Here we look at 9 point defects in crystals that contain nickel. For each one, the change in volume per atom, substitution energy and distance to the site's neighbours were computed with MACE-MPA-0, using MACE, and the results are collected in the table.

```
crystal    crystal structure                      defect  change in volume (%)  substitution energy (eV)  mean distance to neighbours (Å)
TiNiSi                  Pnma  Sn-doped, cell of 24 atoms                   3.2                     1.832                           2.6459
Al3NiPtRh               Amm2  Ag-doped, cell of 24 atoms                   2.3                     1.312                           2.6993
Al4NiPt3                  R3  Zn-doped, cell of 32 atoms                   0.9                     1.029                           2.6972
AlNi               CsCl type  Pt-doped, cell of 32 atoms                   0.9                     0.407                           2.6076
Ta2Ni3                P4/nmm  Nb-doped, cell of 40 atoms                   0.1                     0.188                           2.6215
Co2NiSi6               P-3m1  Li-doped, cell of 36 atoms                   0.1                     2.697                           2.3468
Co3NiSi8                Pmmm  Fe-doped, cell of 24 atoms                   0.0                     0.556                           2.3312
Ni2BiAs                P-6m2  Pb-doped, cell of 32 atoms                  −0.1                     0.210                           2.6737
Zr4Ni2N                Fd-3m  Sn-doped, cell of 28 atoms                  −0.6                    −0.368                           2.6983
```

Start by finding the ends of the range. Sn-doped TiNiSi has the largest change in volume per atom in the table, 3.2 %, and Sn-doped Zr4Ni2N has the smallest change in volume per atom, −0.6 %. In this table, change in volume per atom and substitution energy tend to move in the same direction, with a larger change in volume per atom in most cases pairing with a higher substitution energy. Not every pair follows this rule. Ag-doped Al3NiPtRh has a larger change in volume per atom than Li-doped Co2NiSi6 (2.3 % against 0.1 %), yet its substitution energy is lower: 1.312 eV against 2.697 eV.

We treat the defects as neutral, and their energies are given for atoms exchanged with the pure elements.